**Crystals that contain platinum and their net spin moment per atom outside the frozen 4f shells and volume per atom**

Here we have 10 crystals that contain platinum, and for each of them the net spin moment per atom outside the frozen 4f shells and volume per atom as calculated with PBE+U. The calculations were run in VASP.

| crystal | net moment per atom, without frozen 4f (μB) | volume per atom (Å³) |
|---|---|---|
| Dy2CoPtO6 (P2_1/c) | 0.3 | 11.78 |
| Sm2NiPtO6 (P2_1/c) | 0.2 | 12.18 |
| Nd2NiPtO6 (P2_1/c) | 0.2 | 12.45 |
| PrEuPt8C2 (P6/mmm) | 0.6 | 16.75 |
| NdEu2Pt9 (R-3m) | 1.2 | 19.36 |
| Eu2TmGa9Pt2 (Immm) | 1.0 | 19.79 |
| GdHoPt2Ge4 (C2/m) | 0.0 | 19.80 |
| SmEuPt2Ge2 (Pmmn) | 1.2 | 21.34 |
| Gd2Tb3Pt3 (P6_3/mcm) | 1.8 | 24.61 |
| Gd2DyPt (Pnma) | 3.8 | 28.49 |

There is a tendency here: where the net spin moment per atom outside the frozen 4f shells is larger, the volume per atom is mostly larger as well. Dy2CoPtO6 does not fit this tendency: its net spin moment per atom outside the frozen 4f shells is larger than that of GdHoPt2Ge4 (0.3 μB against 0.0 μB), yet its volume per atom is smaller (11.78 Å³ against 19.80 Å³). No crystal in the table exceeds Gd2DyPt in volume per atom, which reaches 28.49 Å³ there, and none falls below Dy2CoPtO6, at 11.78 Å³. The mean volume per atom is 12.14 Å³ for the 3 crystals that contain oxygen and 21.45 Å³ for all the others.